**Crystals of two elements: density of states near the Fermi level and Fermi velocity**

Calculated with r2SCAN in GPAW, the density of states near the Fermi level and Fermi velocity of 12 crystals of two elements are summarized in the following table. All calculations were performed on structures relaxed beforehand with LDA. The mean atomic mass is not a calculated quantity but follows directly from the chemical formula.

| crystal | DOS within 0.2 eV of the Fermi level (states/eV per atom) | mean Fermi velocity (×10⁵ m/s) | mean atomic mass (u) |
|---|---|---|---|
| Ti3Hg (Cu3Au type) | 1.128 | 2.4 | 86.05 |
| MnTe (NiAs type) | 0.942 | 3.0 | 91.27 |
| NiPt (CsCl type) | 1.389 | 3.8 | 126.89 |
| NiPt (P4/mmm) | 0.960 | 4.4 | 126.89 |
| Ge3C (P3m1) | 0.153 | 4.7 | 57.48 |
| AgMo (WC type) | 0.690 | 6.3 | 101.91 |
| NiSi2 (fluorite) | 0.268 | 6.6 | 38.29 |
| TaRe (Cmmm) | 0.453 | 7.5 | 183.58 |
| InAg2 (R3m) | 0.286 | 11.1 | 110.19 |
| GaSi (NiAs type) | 0.392 | 12.7 | 48.90 |
| Ag3Au (Cmmm) | 0.261 | 12.9 | 130.15 |
| Ag3Hg (Cu3Au type) | 0.238 | 14.1 | 131.05 |

Crystals with a higher Fermi velocity tend to have a lower density of states near the Fermi level. For GaSi and Ge3C, the trend does not hold: the Fermi velocity is 12.7 ×10⁵ m/s for GaSi and 4.7 ×10⁵ m/s for Ge3C, whereas the density of states near the Fermi level is 0.392 states/eV per atom and 0.153 states/eV per atom, respectively, so the density of states near the Fermi level of GaSi is higher.